**Calculated band gap and electron affinity for films that contain oxygen**

I calculated the band gap and electron affinity of 13 films that contain oxygen with PBE. The program used was GPAW with local orbitals. The results are collected in the table. The crystal structures had been relaxed with PBEsol before these calculations.

| crystal | crystal structure | film | band gap (eV) | electron affinity (eV) |
|---|---|---|---|---|
| In2O3(0001) | R-3c | 7.2 Å | 1.696 | 5.176 |
| TiO2(101) | I4_1/amd | 10.5 Å | 2.429 | 5.081 |
| SiGeO4(100) | Pmn2_1 | 5.6 Å | 2.876 | 4.819 |
| Ga2O3(10-11) | R-3c | 4.1 Å | 2.285 | 4.691 |
| HfTiO4(100) | C2 | 7.3 Å | 3.064 | 4.607 |
| GeO2(100) | P4_12_12 | 5.0 Å | 3.696 | 4.506 |
| ZnO(001) | rock salt | 10.7 Å | 0.798 | 4.327 |
| TiZnO3(10-11) | R-3 | 8.4 Å | 2.720 | 3.973 |
| CaTiO3(001) | Pnma | 8.0 Å | 2.229 | 3.900 |
| MgZnO2(100) | Pmn2_1 | 6.5 Å | 2.230 | 3.579 |
| LiTaO3(11-20) | R3c | 10.3 Å | 3.329 | 3.469 |
| TeO2(101) | P4_32_12 | 8.1 Å | 2.179 | 3.375 |
| ZrHfO4(010) | Pmmn | 8.9 Å | 2.975 | 2.238 |

The electron affinity ranges from 2.238 eV for ZrHfO4(010) to 5.176 eV for In2O3(0001). Knowing the electron affinity of a crystal in this table does not help much to guess its band gap.